## Crystals of space group Pmma: minimum direct gap, volume per atom and effective hole mass

Calculations with r2SCAN in VASP were carried out for 12 crystals of space group Pmma, and the resulting minimum direct gap, volume per atom and effective hole mass are tabulated below.

| crystal | minimum direct gap (eV) | volume per atom (Å³) | hole mass (mₑ) |
|---|---|---|---|
| Si5Ge | 0.89 | 20.5 | 0.20 |
| Li2BiSbO4 | 1.06 | 13.2 | 0.58 |
| LaTiNO2 | 1.14 | 12.3 | 0.50 |
| YHfNO2 | 1.47 | 13.5 | 0.51 |
| YZrNO2 | 1.50 | 13.9 | 0.52 |
| AgHgSI | 1.64 | 29.9 | 1.28 |
| LuZrNO2 | 1.66 | 13.8 | 0.54 |
| LuHfNO2 | 1.69 | 13.3 | 0.52 |
| LaHfNO2 | 1.70 | 14.0 | 0.64 |
| AlHgNO | 2.28 | 15.9 | 1.22 |
| HfSnO4 | 3.69 | 20.3 | 3.94 |
| NaLaZr2O6 | 4.20 | 13.6 | 1.85 |

The largest minimum direct gap in the table is found for NaLaZr2O6 (4.20 eV), the smallest for Si5Ge (0.89 eV). A tendency is seen for the minimum direct gap to be larger in crystals whose effective hole mass is larger. An exception is Li2BiSbO4: its effective hole mass is larger than that of YZrNO2 (0.58 mₑ against 0.52 mₑ), yet its minimum direct gap is smaller (1.06 eV against 1.50 eV). A further exception is found for AgHgSI and LuHfNO2: the effective hole mass of AgHgSI is larger (1.28 mₑ against 0.52 mₑ), yet its minimum direct gap is smaller than that of LuHfNO2 (1.64 eV against 1.69 eV).